# Crystals that contain vanadium, formation energy and transverse speed of sound

For each of 15 crystals that contain vanadium, the table gives formation energy and transverse speed of sound. These are PET-MAD-S 1.6 results obtained with UPET.

| crystal | structure | formation energy (eV/atom) | transverse speed of sound (km/s) |
|---|---|---|---|
| V5Si | Cmmm | -0.27 | 3.3 |
| HfVRe | Imma | -0.41 | 2.1 |
| Ti2NbVN4 | Cmmm | -1.57 | 4.5 |
| TaNb4VN6 | P-62m | -1.35 | 4.8 |
| ScVC2 | R-3m | -0.64 | 6.0 |
| Hf2VN3 | P-3m1 | -1.68 | 3.5 |
| VWN | P4/nmm | -0.42 | 3.0 |
| TaNbVC3 | P-3m1 | -0.66 | 4.0 |
| VWGe4 | C2/m | 0.03 | 3.7 |
| TaV2Si3C6 | P3m1 | -0.15 | 4.7 |
| V2Al | I4/mmm | -0.20 | 3.7 |
| VPd2 | Immm | -0.27 | 2.8 |
| Sc5ZrVTe2 | Amm2 | -0.63 | 2.6 |
| La2VMoN4 | P-6m2 | -0.96 | 3.7 |
| Ta5VN6 | P-6 | -1.26 | 3.6 |

The formation energy of VWGe4, 0.03 eV/atom, is the highest in the table. That of Hf2VN3, -1.68 eV/atom, is the lowest. The data show no clear dependence of formation energy on transverse speed of sound. Of the crystals listed, 6 contain nitrogen. Their mean formation energy is -1.21 eV/atom, against -0.36 eV/atom for the others.